**Calculated densities of crystals of two elements**

For this part of the work we calculated the densities of 7 crystals of two elements, using revPBE+D4 as implemented in the unnamed code, and the results are collected in the table below. Unlike the other columns, the mean atomic mass was not calculated but taken from the formula of each crystal.

```
crystal  structure  density (g/cm³)  mean atomic mass (u)
PbTe     rock salt             8.20                 167.4
BiTe     rock salt             8.54                 168.3
ZrSe2    CdI2 type             5.61                  83.1
CoO      rock salt             6.58                  37.5
NaCl     CsCl type             2.25                  29.2
MoP        WC type             7.55                  63.5
ZrN      rock salt             7.39                  52.6
```

Among these crystals, BiTe has the highest density, at 8.54 g/cm³, while NaCl has the lowest, at 2.25 g/cm³. Looking across the table, the density and the mean atomic mass mostly move together, so that a higher density usually comes with a higher mean atomic mass. Against this trend, ZrN combines a higher density than ZrSe2 (7.39 g/cm³ versus 5.61 g/cm³) with a mean atomic mass that is lower (52.6 u versus 83.1 u). That ZrSe2 is less dense than ZrN even though its atoms are heavier follows from the volume per atom, 24.6 Å³ for ZrSe2 against 11.8 Å³ for ZrN. With density given by mass over volume per atom, the larger volume of ZrSe2 settles the comparison. For the rest of the table the mean density is 5.14 g/cm³, whereas for the 4 crystals that have the rock-salt structure it is 7.68 g/cm³.